Here we look at 7 crystals of space group Cmmm that contain silver. Their formation energy and Fermi velocity were calculated in GPAW 26.7.0 with r2SCAN, and the table below shows the results. The mean atomic mass is included for comparison. It follows from the formula rather than from any calculation.

```
crystal  formation energy (eV/atom)  mean atomic mass (u)  mean Fermi velocity (×10⁵ m/s)
AgBi3                         0.280                   184                             8.3
AgIr                          0.411                   150                             3.8
AgRe                          0.717                   147                             6.2
In3Ag                         0.039                   113                            11.9
AgW                           0.717                   146                             6.0
AlAg                          0.040                    67                            10.9
InAg2Sn                       0.086                   112                            12.0
```

- The Fermi velocity is highest for InAg2Sn, at 12.0 ×10⁵ m/s, and lowest for AgIr, at 3.8 ×10⁵ m/s.
- On the whole, the formation energy falls as the Fermi velocity rises: where the Fermi velocity is higher, the formation energy is usually lower.
- Contrary to this tendency, AgRe has a higher Fermi velocity than AgIr (6.2 ×10⁵ m/s against 3.8 ×10⁵ m/s), while its formation energy is higher (0.717 eV/atom against 0.411 eV/atom).